## Results for crystals of space group R-3m that contain tellurium: mean nearest-neighbour distance and density

I computed the mean nearest-neighbour distance and density for 9 crystals of space group R-3m that contain tellurium with MACE-MPA-0+D3(BJ), using MACE, and collect the results in the following table. The mean atomic mass is not a result of my calculations. It follows directly from the formula.

| crystal | mean atomic mass (u) | mean nearest-neighbour distance (Å) | density (g/cm³) |
|---|---|---|---|
| Sb2TeSe2 | 106 | 2.8834 | 6.304 |
| Ca2TeSe | 72 | 3.0134 | 4.224 |
| Mg2TeSe | 64 | 2.7912 | 4.714 |
| La2Te2S | 113 | 3.0737 | 5.430 |
| Bi2TeSe2 | 141 | 2.9493 | 7.742 |
| MnBi2Te4 | 140 | 2.9703 | 7.643 |
| KLaTe2 | 108 | 3.2943 | 4.741 |
| Sc2Te3 | 95 | 2.8639 | 5.568 |
| NaSbTe2 | 100 | 3.0875 | 5.507 |

In most cases, the crystal with the higher mean atomic mass also has the higher density. One counterexample is KLaTe2 compared with Sc2Te3. Its mean atomic mass is higher (108 u versus 95 u), while its density is lower (4.741 g/cm³ versus 5.568 g/cm³). KLaTe2 is less dense than Sc2Te3 although its atoms are heavier, because they take up more room: 37.9 Å³ per atom against 28.2 Å³. Nearly the same mean atomic mass does not mean the same density here: Sb2TeSe2 has 106 u and 6.304 g/cm³, KLaTe2 has 108 u and 4.741 g/cm³.